Mean nearest-neighbour distance and surface energy of films that contain molybdenum

We calculate the mean nearest-neighbour distance and surface energy of 13 films that contain molybdenum with MACE-MPA-0, using MACE, and collect the results in the table below.

| crystal | crystal structure | film | mean nearest-neighbour distance (Å) | surface energy (J/m²) |
|---|---|---|---|---|
| Co3Mo(0001) | P6_3/mmc | 6.1 Å | 2.497 | 2.53 |
| WMo(100) | Cmmm | 9.5 Å | 2.687 | 3.63 |
| Ni3Mo(100) | Pmmn | 8.5 Å | 2.516 | 2.36 |
| WMoN2(100) | Imm2 | 7.1 Å | 2.090 | 2.13 |
| Mo6C5(110) | C2/m | 8.9 Å | 2.031 | 2.31 |
| NbW2Mo2(100) | C2/m | 19.6 Å | 2.725 | 3.73 |
| W3MoSi8(010) | Cmmm | 11.8 Å | 2.569 | 2.24 |
| MoP4(010) | C2/c | 11.1 Å | 2.223 | 1.75 |
| MoSiGe(100) | Pmn2_1 | 8.4 Å | 2.543 | 2.09 |
| TaWMo(100) | Fmm2 | 7.9 Å | 2.657 | 3.48 |
| HfMoN2(11-20) | P-6m2 | 3.6 Å | 2.044 | 1.43 |
| W2Mo(010) | Cmmm | 19.1 Å | 2.716 | 3.68 |
| MoP(11-20) | WC type | 11.3 Å | 2.405 | 2.24 |

Crystals with a larger mean nearest-neighbour distance tend to have a higher surface energy as well, although the trend is not strict. The tendency does not hold for MoSiGe(100) and Mo6C5(110). With a mean nearest-neighbour distance of 2.543 Å, MoSiGe(100) exceeds Mo6C5(110) (2.031 Å) in this respect, but its surface energy of 2.09 J/m² is lower than that of Mo6C5(110), which is 2.31 J/m². The largest mean nearest-neighbour distance belongs to NbW2Mo2(100), with 2.725 Å. At the other end, the mean nearest-neighbour distance of Mo6C5(110) is smallest, with 2.031 Å.